## Computed change in volume per atom and distance to the site's neighbours of point defects in crystals that contain titanium

The table summarizes the change in volume per atom and distance to the site's neighbours computed for 6 point defects in crystals that contain titanium, using the PBE+D3(BJ) method as implemented in GPAW.

```
crystal	crystal structure	defect	change in volume (%)	mean distance to neighbours (Å)
ZrTiS4	P-3m1	6.25% As, +1% biaxial strain in the (0001) plane	-0.9	2.59
TiSnSeS3	P3m1	Te-doped, cell of 24 atoms	1.8	2.80
HfTiGe2O8	Pmm2	6.25% Cl	0.4	2.50
TiSn2Se4S2	P3m1	12.5% Nb	-0.5	2.49
HfTi4Se10	P-3m1	10% Sb	0.7	2.89
TiSnSe4	P-3m1	6.25% Bi	1.0	3.08
```

In most cases, the change in volume per atom is larger where the distance to the site's neighbours is larger. This tendency is not followed by ZrTiS4 with 6.25% As and HfTiGe2O8 with 6.25% Cl. Although the distance to the site's neighbours of ZrTiS4 with 6.25% As is larger (2.59 Å against 2.50 Å), its change in volume per atom of -0.9 % is smaller than the 0.4 % of HfTiGe2O8 with 6.25% Cl. With 1.8 %, the change in volume per atom of Te-doped TiSnSeS3 is the largest in the set. The smallest change in volume per atom, -0.9 %, is calculated for ZrTiS4 with 6.25% As.